We calculated the band gaps of 7 crystals of space group P1. The method was LDA, and the program was GPAW. The geometries used here come from an earlier relaxation with PBE. Unlike the other columns, the mean atomic mass is not computed. It is fixed by the composition.

```
crystal	band gap (eV)	mean atomic mass (u)
Co2Ni2SiGe3	0.00	60.2
LuGaAg2O4	1.05	65.6
ScAgTeS	1.10	78.1
Sc2AlIn3N6	1.65	45.4
SiGeSn2O8	2.47	38.8
TaNbAl2N4O2	2.75	41.6
GaInP6O18	4.43	25.3
```

- Of all crystals listed, GaInP6O18 has the largest band gap (4.43 eV). Co2Ni2SiGe3 has the smallest band gap (0.00 eV).
- Crystals with a higher mean atomic mass tend to have a smaller band gap. The trend is not strict.
- An example against the trend is ScAgTeS. Its mean atomic mass of 78.1 u exceeds the 60.2 u of Co2Ni2SiGe3. Its band gap of 1.10 eV is nonetheless larger than that of Co2Ni2SiGe3, which is 0.00 eV.
- The mean band gap is 2.67 eV for the 4 crystals that contain oxygen. It is 0.92 eV for all other crystals listed.